Lattice parameter a, density and Fermi velocity for a set of crystals with the rock-salt structure

For 9 crystals with the rock-salt structure, the lattice parameter a, density and Fermi velocity were calculated with HSE06, using VASP 6.6.1, and are given below.

| crystal | a (Å) | density (g/cm³) | mean Fermi velocity (×10⁵ m/s) |
|---|---|---|---|
| YTe | 6.1303 | 6.242 | 9.63 |
| GaP | 5.1107 | 5.011 | 9.58 |
| YO | 4.7736 | 6.406 | 10.19 |
| CdTe | 6.0739 | 7.115 | 5.20 |
| ZrS | 5.1875 | 5.866 | 9.43 |
| ZnTe | 5.7355 | 6.794 | 6.52 |
| TaP | 5.0175 | 11.144 | 8.98 |
| YSe | 5.7312 | 5.923 | 10.01 |
| YS | 5.4974 | 4.836 | 10.46 |

Crystals with a higher Fermi velocity mostly had a lower density. The tendency did not hold for YO and GaP. YO had a Fermi velocity of 10.19 ×10⁵ m/s and a density of 6.406 g/cm³, while GaP had 9.58 ×10⁵ m/s and 5.011 g/cm³, so the higher Fermi velocity came with the higher density. The highest Fermi velocity in the table, 10.46 ×10⁵ m/s, was found for YS. The lowest, 5.20 ×10⁵ m/s, was found for CdTe.